For 14 antimony-doped crystals, the distance to the site's neighbours and substitution energy were calculated with MACE-MPA-0, using MACE 0.3.16, and are collected in the table.

\begin{tabular}{lrrrr}
\hline
crystal & crystal structure & defect & mean distance to neighbours (Å) & substitution energy (eV) \\
\hline
ZrHfAs2 & P-6m2 & Sb-doped, cell of 32 atoms & 2.914 & 0.862 \\
HfTe2 & – & Sb-doped, sheet, cell of 36 atoms & 2.875 & 1.587 \\
GaCuHg2Se4 & I-42m & Sb-doped, cell of 32 atoms & 2.854 & 1.136 \\
ZrHfTaSe6 & – & Sb-doped, sheet, cell of 27 atoms & 2.829 & 1.754 \\
Ru4Si3Ge & R3 & Sb-doped, cell of 32 atoms & 2.820 & 1.748 \\
MoTe2 & – & Sb-doped, sheet, cell of 36 atoms & 2.793 & 0.909 \\
WMoSe4 & – & Sb-doped, sheet, cell of 36 atoms & 2.781 & 1.553 \\
MnS & R-3m & Sb-doped, cell of 28 atoms & 2.712 & 1.630 \\
Ga2Ag2Te3S & C2 & Sb-doped, cell of 32 atoms & 2.707 & 0.817 \\
Si6GeC5 & Cm & Sb-doped, cell of 48 atoms & 2.450 & 1.577 \\
TaNbCN & R3m & Sb-doped, cell of 28 atoms & 2.407 & 5.042 \\
Al4Bi2O9 & Pbam & Sb-doped, cell of 30 atoms & 2.143 & -0.127 \\
Zr3GeO8 & Cmmm & Sb-doped, cell of 48 atoms & 2.035 & 5.278 \\
SiGeSnN4 & Pm & Sb-doped, cell of 28 atoms & 1.970 & 0.872 \\
\hline
\end{tabular}

No clear relation between the distance to the site's neighbours and the substitution energy is seen in this table. The substitution energy is highest for Sb-doped Zr3GeO8 and lowest for Sb-doped Al4Bi2O9, with values of 5.278 eV and −0.127 eV respectively. All defects are taken as neutral. Their energies refer to atoms exchanged with the pure elements.